# Crystals that contain molybdenum: minimum direct gaps

Here we list 10 crystals that contain molybdenum together with their minimum direct gaps. The values are results of LDA calculations that we run in VASP 6.6.1. We take the structures from an earlier relaxation with r2SCAN+rVV10. The column for mean atomic mass comes from the formula alone.

<table>
<tr><th>crystal</th><th>minimum direct gap (eV)</th><th>mean atomic mass (u)</th></tr>
<tr><td>WMo3Se8 (Pmm2)</td><td>1.165</td><td>92</td></tr>
<tr><td>WMoSeS3 (Pm)</td><td>1.487</td><td>76</td></tr>
<tr><td>W2Mo2TeSe7 (Cm)</td><td>1.174</td><td>103</td></tr>
<tr><td>WMoTeSe3 (Cm)</td><td>1.091</td><td>107</td></tr>
<tr><td>WMo3Te5S3 (Cm)</td><td>0.771</td><td>100</td></tr>
<tr><td>WMo3S8 (Pmm2)</td><td>1.501</td><td>61</td></tr>
<tr><td>WMoTe4 (Cm)</td><td>1.043</td><td>132</td></tr>
<tr><td>WMoTeS3 (P2_1/m)</td><td>1.194</td><td>84</td></tr>
<tr><td>Mo4Te5S3 (Cm)</td><td>0.839</td><td>93</td></tr>
<tr><td>WMo3Te8 (Pmm2)</td><td>0.882</td><td>124</td></tr>
</table>

Of all crystals in the table, WMo3S8 has the largest minimum direct gap (1.501 eV) and WMo3Te5S3 the smallest (0.771 eV). In most cases, a larger minimum direct gap goes together with a lower mean atomic mass. Compare WMoTeSe3 with Mo4Te5S3: WMoTeSe3 has the larger minimum direct gap, 1.091 eV against 0.839 eV, while its mean atomic mass of 107 u is higher than the 93 u of Mo4Te5S3. We see the same break for WMoTe4 compared with WMo3Te5S3. The minimum direct gap of WMoTe4 is larger, at 1.043 eV against 0.771 eV for WMo3Te5S3, while its mean atomic mass is higher, at 132 u against 100 u.

The calculations do not establish that each crystal can be made, and a few of them exist only on paper.